This table gives 18 crystals of space group P-42_1m and their volume per atom, band gap and formation energy. All values come from PBEsol calculations run in VASP.

| crystal | volume per atom (Å³) | band gap (eV) | formation energy (eV/atom) |
|---|---|---|---|
| MgTa2O6 | 11.5 | 3.161 | -2.935 |
| MgTaNbO6 | 11.4 | 2.426 | -2.890 |
| Cr3GeP | 13.5 | 0.000 | 0.074 |
| MgNb2O6 | 11.5 | 2.561 | -2.818 |
| NaSn5 | 29.0 | 0.000 | -0.107 |
| KLaZrSnO6 | 13.5 | 2.889 | -2.762 |
| Li2MnF6 | 11.2 | 0.000 | -2.430 |
| BeTe3 | 29.1 | 0.290 | 0.214 |
| Hg3Se2 | 26.6 | 0.000 | -0.008 |
| Au3Se2 | 21.8 | 0.000 | 0.150 |
| LiMnPO4 | 12.5 | 2.147 | -2.115 |
| MgBi2O6 | 13.2 | 0.000 | -1.253 |
| AlPO4 | 8.1 | 3.699 | -2.341 |
| NaGe5 | 20.4 | 0.000 | 0.007 |
| VCr2O6 | 9.5 | 0.000 | -2.168 |
| HfVO4 | 11.0 | 0.000 | -2.987 |
| TaWO4 | 11.4 | 0.000 | -2.330 |
| TiSiO4 | 9.1 | 1.514 | -2.900 |

BeTe3 has the largest volume per atom in the table (29.1 Å³). The smallest belongs to AlPO4 (8.1 Å³). The table shows a tendency. The higher the formation energy, the larger the volume per atom, in most cases.

AlPO4 and MgTa2O6 are an exception. AlPO4 has the higher formation energy (-2.341 eV/atom against -2.935 eV/atom). Yet its volume per atom is smaller, at 8.1 Å³ against 11.5 Å³. The table holds 11 crystals that contain oxygen. The mean volume per atom is 11.2 Å³ for these and 21.7 Å³ for the rest.